The table lists the work function and surface energy of 11 films that contain copper, calculated with LDA in VASP 6.6.1.

```
crystal         crystal structure    film  work function (eV)  surface energy (J/m²)
Cu4Au(10-11)                 R-3m   4.6 Å                5.02                    1.6
CuW(001)                     Cmme   8.0 Å                5.69                    3.9
Fe2CoCu(110)                 Pmmm   8.0 Å                5.38                    2.6
CuPt(110)                    P4mm   3.9 Å                5.79                    2.3
CuPtSn2(10-10)              P-3m1  14.1 Å                4.60                    1.1
Cu3PdAs2(001)               P-4m2  17.7 Å                5.02                    1.0
NiCu4(100)                   C2/m   3.6 Å                5.20                    2.2
CuAuSn2(010)                 Pnnm   3.6 Å                4.56                    0.7
AlCu(010)                    C2/m   6.0 Å                4.88                    1.5
CuS2(001)                    Pa-3   8.6 Å                5.37                    0.4
CuBiSeO(100)               P4/nmm   5.8 Å                4.18                    0.7
```

No crystal in the table exceeds the surface energy of CuW(001), 3.9 J/m², and none falls below that of CuS2(001), 0.4 J/m². Most crystals with a higher surface energy also have a larger work function, with some exceptions. CuPtSn2(10-10) and CuS2(001) go against this. CuPtSn2(10-10) has the higher surface energy (1.1 J/m² against 0.4 J/m²), yet its work function, 4.60 eV, is smaller than that of CuS2(001), 5.37 eV.